A computational survey of band gap and effective electron mass in crystals of three elements

Using GPAW at the GLLB-SC level, I obtained the band gap and effective electron mass for 10 crystals of three elements, as tabulated below. All structures were relaxed with PBE prior to the calculations reported here. The mean atomic mass is taken from the formula of each crystal and does not come from the computations.

```
crystal   structure  band gap (eV)  electron mass (mₑ)  mean atomic mass (u)
Ba3TiO5      I4/mcm           5.40                1.34                    60
Si2GeO6          C2           7.86                0.60                    25
ScInN2       Pna2_1           3.50                0.46                    47
MgGeO3         C2/m           5.32                0.42                    29
CsSrBr3          P1           8.06                0.41                    92
HfSn3C4       P-43m           2.88                0.39                    73
Hf3Ge3N8         R3           2.34                0.33                    62
Hf3SnC4       P-43m           1.60                0.33                    88
YGa3N4           Pc           3.05                0.23                    44
InTlTe2      I4/mcm           1.22                0.19                   144
```

Ba3TiO5 shows the largest effective electron mass in the table, 1.34 mₑ, while InTlTe2 shows the smallest, 0.19 mₑ. As a rule, though not without exceptions, the crystals with a larger band gap are also those whose effective electron mass is larger. An exception: CsSrBr3 has a larger band gap than Ba3TiO5 (8.06 eV against 5.40 eV), yet its effective electron mass of 0.41 mₑ is smaller than the 1.34 mₑ of Ba3TiO5. I find a similar band gap for Ba3TiO5 and MgGeO3, 5.40 eV against 5.32 eV, while the effective electron mass separates them clearly, 1.34 mₑ against 0.42 mₑ. The mean effective electron mass is 0.79 mₑ for the 3 crystals that contain oxygen and 0.33 mₑ for those that do not.